Crystals of space group P-3m1: maximum atomic spin moments

The values in the following table are the maximum atomic spin moments of 7 crystals of space group P-3m1. I obtained them from r2SCAN+rVV10 calculations carried out in VASP 6.6.1. The structures used here had been relaxed beforehand with PBE, not with the method of the calculations themselves. Unlike the other columns, the mean atomic mass comes from the formula and not from any calculation.

```
crystal,mean atomic mass (u),max. spin moment of an atom (μB)
Hf2CrN3,75,2.33
Al2FeCo3,48,2.89
CrAuS2,78,3.11
CrAuSe2,102,3.37
CrAuTe2,126,3.58
MnCrBi2,131,3.98
Mn3HgTe4,109,4.03
```

Where one crystal has a larger maximum atomic spin moment than another, its mean atomic mass is usually higher too. The mean atomic mass of Al2FeCo3 is lower than that of Hf2CrN3 (48 u against 75 u), even though Al2FeCo3 has the larger maximum atomic spin moment (2.89 μB against 2.33 μB). The maximum atomic spin moment ranges from 2.33 μB for Hf2CrN3 to 4.03 μB for Mn3HgTe4.